## Minimum direct gaps of crystals of two elements

For 16 crystals of two elements we calculated the minimum direct gaps with mTASK, using VASP 6.6.1, and the results are collected in the table below. The geometries used here come from earlier relaxations with r2SCAN+D3(BJ). The column of mean atomic masses is derived from the formulas, not from the calculations.

```
crystal,structure,minimum direct gap (eV),mean atomic mass (u)
Te2C,Pnma,1.7,89.07
NiO2,P6_3mc,1.9,30.23
GaSe,P6_3/mmc,2.4,74.35
HfSe2,CdI2 type,2.4,112.14
SnS2,R-3m,2.7,60.94
SnO,Pmn2_1,3.2,67.35
BTe,R-3m,3.2,69.20
Se2C,Pnma,3.3,56.65
BTe,P-3m1,3.3,69.20
BSe,P-3m1,3.9,44.89
BSe,R-3m,3.9,44.89
BS,R-3m,4.1,21.44
SnF4,C2/c,4.9,38.94
GeF4,C2/c,8.8,29.72
CO2,Pnma,10.0,14.67
SiF4,C2/c,12.7,20.82
```

As a rule, though not in every case, the crystals with a larger minimum direct gap are those with a lower mean atomic mass. BTe (P-3m1) and NiO2 go against this tendency: with a minimum direct gap of 3.3 eV, BTe (P-3m1) exceeds NiO2 (1.9 eV) in this respect, yet its mean atomic mass, 69.20 u, is higher than that of NiO2, 30.23 u. Going down the group in the series BS 4.1 eV, BSe (R-3m) 3.9 eV, BTe (R-3m) 3.2 eV, the minimum direct gap falls at every step.